Calculated minimum direct gap and volume per atom for crystals of three elements

This page collects the calculated minimum direct gap and volume per atom of 14 crystals of three elements, obtained with PBE+D3 in CP2K. The mean atomic mass follows from the formula alone and was not calculated.

| crystal | structure | mean atomic mass (u) | minimum direct gap (eV) | volume per atom (Å³) |
|---|---|---|---|---|
| Bi3SbTe6 | R3m | 151.43 | 0.1 | 34.40 |
| K4HBr3 | P4/mmm | 49.64 | 3.6 | 34.70 |
| ZnPb3S4 | R-3m | 101.90 | 0.5 | 23.66 |
| AgBiO2 | Pmc2_1 | 87.21 | 0.7 | 16.23 |
| In2Si2O7 | C2/m | 36.16 | 2.6 | 12.33 |
| HgPbTe2 | P3m1 | 165.75 | 0.5 | 40.94 |
| LaAlO3 | cubic perovskite | 42.78 | 3.5 | 10.94 |
| SnSeS | P2_1/m | 76.58 | 0.9 | 25.03 |
| MgZn2O3 | P3m1 | 33.84 | 1.1 | 12.33 |
| ZnSn3O4 | Pmm2 | 60.69 | 1.8 | 17.91 |
| LiBiO3 | R-3 | 52.78 | 1.1 | 12.77 |
| MgZnTe2 | P-4m2 | 86.22 | 1.5 | 31.30 |
| Hg3TeS2 | C2 | 132.25 | 0.5 | 26.79 |
| Si7SnC8 | P3m1 | 25.71 | 2.6 | 11.06 |

In most cases, a crystal with a larger volume per atom also has a higher mean atomic mass. K4HBr3 and ZnPb3S4 are an exception. With 34.70 Å³ against 23.66 Å³, K4HBr3 has the larger volume per atom, yet its mean atomic mass of 49.64 u is lower than the 101.90 u of ZnPb3S4. The 4 crystals that contain tellurium have a mean volume per atom of 33.36 Å³, the others one of 17.70 Å³. At 40.94 Å³, the volume per atom of HgPbTe2 is the largest in the table. At 10.94 Å³, that of LaAlO3 is the smallest. Bi3SbTe6 (34.40 Å³) and K4HBr3 (34.70 Å³) hardly differ in volume per atom, but their mean atomic mass is 151.43 u and 49.64 u.